For 12 crystals that contain tellurium, maximum zone-centre phonon frequency without LO shift, mean nearest-neighbour distance, formation energy and minimum optical phonon frequency were computed with MACE-MPA-0, using MACE, and are collected below.

| crystal | structure | max. phonon at Γ, no LO shift (cm⁻¹) | mean nearest-neighbour distance (Å) | formation energy (eV/atom) | min. optical phonon at Γ (cm⁻¹) |
|---|---|---|---|---|---|
| GeSnTe2 | R-3m | 140.5 | 3.06 | −0.20 | −33.42 |
| Ge2Sn2Te3Se | P4/mmm | 131.1 | 3.02 | −0.20 | −99.32 |
| GaInCdTe4 | P222 | 181.7 | 2.74 | −0.41 | 40.13 |
| Ba2Hf2Te3Se3 | P-6m2 | 188.0 | 2.97 | −1.36 | −50.60 |
| Hg2TeSe | P-4m2 | 128.3 | 2.78 | −0.20 | 20.56 |
| MgPbTeSe | R3m | 189.5 | 2.96 | −0.74 | 52.16 |
| Cd2Pb2Te3Se | Pmmm | 130.3 | 3.09 | −0.38 | −67.93 |
| BeTeO4 | I-4 | 788.9 | 1.67 | −1.55 | 164.59 |
| Mg6Te2SeS3 | Pmm2 | 340.5 | 2.57 | −1.19 | 39.91 |
| HgPb2Te3 | Immm | 95.8 | 3.17 | −0.27 | −30.24 |
| Zr2SiGeTe8 | Pmmm | 204.2 | 2.79 | −0.27 | −51.15 |
| CuRh2Te4 | spinel | 205.7 | 2.60 | −0.37 | 63.68 |

The highest maximum zone-centre phonon frequency without LO shift in the table belongs to BeTeO4 (788.9 cm⁻¹), the lowest maximum zone-centre phonon frequency without LO shift to HgPb2Te3 (95.8 cm⁻¹). As a rule, though with exceptions, the maximum zone-centre phonon frequency without LO shift is lower in crystals whose mean nearest-neighbour distance is larger. Not every pair follows the tendency. The mean nearest-neighbour distance of GeSnTe2 is larger than that of Hg2TeSe (3.06 Å versus 2.78 Å), while its maximum zone-centre phonon frequency without LO shift of 140.5 cm⁻¹ is higher than the 128.3 cm⁻¹ of Hg2TeSe. In this table, a minus sign on a phonon frequency means that the frequency is imaginary, and with such a mode the structure cannot be stable in its present form.